This table holds calculated values for 7 crystals that contain molybdenum. It gives their band gaps. LDA in VASP was used. Before these calculations, the structures were relaxed with PBE+D3(BJ). The mean atomic mass comes from the formula, not from the calculations.

| crystal | band gap (eV) | mean atomic mass (u) |
|---|---|---|
| ZrMoPCl (Pmm2) | 0.00 | 63.4 |
| ReMoS4 (P-6m2) | 0.00 | 68.4 |
| WMo3Se3S5 (Cm) | 0.68 | 72.4 |
| W3MoS8 (Pmm2) | 0.75 | 75.3 |
| Mo2TeSeS2 (P3m1) | 0.33 | 77.1 |
| Mo4Se7S (Pm) | 0.66 | 80.7 |
| W3MoSe8 (Pm) | 0.00 | 106.6 |

There is no clear link between the mean atomic mass and the band gap here.